# Maximum gap near the Fermi level, maximum atomic spin moment and defect formation energy of point defects in crystals that contain oxygen

For each of 11 point defects in crystals that contain oxygen, maximum gap near the Fermi level, maximum atomic spin moment and defect formation energy are given. These were obtained with PBE, run in Quantum ESPRESSO 7.5.

| crystal | crystal structure | defect | max. gap near the Fermi level (eV) | max. spin moment of an atom (μB) | defect formation energy (eV) |
|---|---|---|---|---|---|
| ZrCd2O4 | spinel | Zr vacancy, cell of 27 atoms | 1.5 | 0.72 | 14.25 |
| SiO2 | P4_2/mnm | F interstitial, +1.2% biaxial strain in the (001) plane, cell of 25 atoms | 3.3 | 0.47 | 5.12 |
| Al2O3 | R3m | Al vacancy (6-fold site), cell of 34 atoms | 4.0 | 0.45 | 10.91 |
| ZrSiO4 | I4_1/a | Zr vacancy, cell of 23 atoms | 3.6 | 0.44 | 16.32 |
| Li2HfWO6 | R3 | W-on-Li antisite (3-fold site), cell of 40 atoms | 2.1 | 0.27 | 4.58 |
| MgZnO2 | R-3m | Zn vacancy, cell of 31 atoms | 2.3 | 0.27 | 4.59 |
| MgZn3O4 | Pm | Zn vacancy (site 1 of 3), cell of 31 atoms | 1.6 | 0.27 | 5.49 |
| LaYAl2O6 | R32 | Y vacancy, cell of 39 atoms | 4.6 | 0.26 | 11.63 |
| MgZnGa4O8 | F-43m | Zn-on-Ga antisite, cell of 28 atoms | 2.1 | 0.13 | 2.87 |
| InGaZnO4 | R3m | Zn-on-In antisite, cell of 28 atoms | 1.2 | 0.12 | 2.46 |
| CuRhO2 | R-3m | Cu vacancy, cell of 27 atoms | 0.6 | 0.09 | 0.60 |

The largest maximum atomic spin moment is found for the Zr vacancy in ZrCd2O4 (0.72 μB), the smallest for the Cu vacancy in CuRhO2 (0.09 μB). Where the maximum atomic spin moment is larger, the defect formation energy is usually higher as well. Against this trend, the defect formation energy of the F interstitial in SiO2 (5.12 eV) is lower than that of the Y vacancy in LaYAl2O6 (11.63 eV), even though the maximum atomic spin moment of the F interstitial in SiO2 (0.47 μB) is larger than that of the Y vacancy in LaYAl2O6 (0.26 μB). A mean maximum atomic spin moment of 0.20 μB is found for the 4 crystals that contain zinc, against 0.39 μB for the rest.

All defects are taken as neutral, with energies referred to exchange of atoms with the pure elements.